Crystals of space group I4_1md: calculated mean nearest-neighbour distance, maximum zone-centre phonon frequency without LO shift and lattice parameter c

The table lists the mean nearest-neighbour distance, maximum zone-centre phonon frequency without LO shift and lattice parameter c of 7 crystals of space group I4_1md, as calculated with rev-vdW-DF2 in CP2K 2026.2.

```
crystal  mean nearest-neighbour distance (Å)  max. phonon at Γ, no LO shift (cm⁻¹)    c (Å)
WP                                    2.4630                                446.40  11.1841
TaP                                   2.5285                                407.42  11.3931
WAs                                   2.5716                                273.71  11.5673
MoAs                                  2.5729                                278.87  11.6573
TaAs                                  2.6209                                252.23  11.7285
LaIrP                                 2.6377                                324.68  14.3420
NbAs                                  2.6397                                261.59  11.7748
```

The lattice parameter c ranges from 11.1841 Å for WP to 14.3420 Å for LaIrP. Crystals with a larger mean nearest-neighbour distance tend to have a larger lattice parameter c as well. This tendency is not followed by NbAs and LaIrP. Although NbAs has the larger mean nearest-neighbour distance (2.6397 Å, compared with 2.6377 Å for LaIrP), its lattice parameter c of 11.7748 Å is smaller than the 14.3420 Å of LaIrP.